Minimum direct gap and volume per atom computed for a set of crystals that contain titanium

Listed below are 13 crystals that contain titanium with their minimum direct gap and volume per atom, all calculated with PBE using VASP 6.6.1.

| crystal | structure | minimum direct gap (eV) | volume per atom (Å³) |
|---|---|---|---|
| ZrTiS4 | P4/nbm | 0.3 | 19.815 |
| Ba3TiO5 | I4/mcm | 2.8 | 18.343 |
| K3TiF7 | P4/mbm | 3.2 | 17.009 |
| TiZnCS | R3m | 1.1 | 16.877 |
| BaMgTi2O6 | Pmm2 | 3.0 | 14.251 |
| Ca2TiPbO6 | P4/mmm | 1.3 | 13.543 |
| YTi2TaO8 | I-4m2 | 2.7 | 12.672 |
| LiLaTiO4 | P4/nmm | 2.4 | 12.514 |
| NaLuTi2O6 | Amm2 | 3.0 | 11.841 |
| Hf3TiO8 | Amm2 | 2.9 | 10.991 |
| Zr2TiO6 | I4/mmm | 1.5 | 10.622 |
| Mg2TiGeO6 | R3 | 3.2 | 10.300 |
| TiSiO4 | Pnc2 | 2.7 | 9.127 |

ZrTiS4 has the largest volume per atom in the set, 19.815 Å³, while TiSiO4 has the smallest volume per atom, 9.127 Å³. No clear trend links the volume per atom to the minimum direct gap here. The volume per atom is almost equal for K3TiF7 and TiZnCS, at 17.009 Å³ and 16.877 Å³. Their minimum direct gaps differ clearly, at 3.2 eV and 1.1 eV. Crystals that contain oxygen, 10 in number, have a mean volume per atom of 12.420 Å³, while the rest average 17.900 Å³.